# Electron affinity, band gap and ionisation energy of films that contain gallium

For 14 films that contain gallium, electron affinity, band gap and ionisation energy were computed using PBE0@PBE in GPAW 26.7.0, and the results are collected below. Before these calculations, all structures had been relaxed using PBEsol.

```
crystal           crystal structure    film  electron affinity (eV)  band gap (eV)  ionisation energy (eV)
GaAl3N4(100)                 Pmn2_1   7.8 Å                   2.530            4.5                   6.993
Ga3As2P(11-20)                 P3m1   3.9 Å                   3.025            3.1                   6.080
GaAlN2(010)                  Pmc2_1   5.4 Å                   2.763            4.3                   7.046
Ga2O3(0001)                    R-3c   4.5 Å                   2.930            4.9                   7.812
GaInP2(110)                  Pmn2_1   7.1 Å                   2.879            2.2                   5.043
Li3Al2GaO6(100)                C2/m  13.0 Å                   1.818            4.9                   6.724
LiGaS2(010)                  Pna2_1  11.8 Å                   2.724            4.8                   7.519
Ga3SbAs2(100)                  Imm2   4.1 Å                   3.083            2.7                   5.798
Ga3SbAsP(010)                    Cm   8.1 Å                   3.409            2.2                   5.630
AlGa2AsP2(11-20)               P3m1   7.8 Å                   3.640            2.5                   6.128
AlGaInSb2P(110)              C222_1  11.5 Å                   3.064            1.9                   5.003
Ga2AsP(11-20)                   R3m   7.8 Å                   3.493            2.4                   5.871
GaInS3(11-20)                   R3c  12.7 Å                   4.526            3.2                   7.684
AlGaSbAs(11-20)                 R3m   8.3 Å                   3.549            2.0                   5.536
```

Mean band gap: 2.4 eV for the 6 crystals that contain phosphorus, 3.9 eV for all others. Crystals with a higher ionisation energy mostly have a larger band gap as well, though not in every case. Compare GaInS3(11-20) with Li3Al2GaO6(100). The ionisation energy of GaInS3(11-20) is 7.684 eV, that of Li3Al2GaO6(100) 6.724 eV, and yet the band gap of GaInS3(11-20) (3.2 eV) is smaller than that of Li3Al2GaO6(100) (4.9 eV).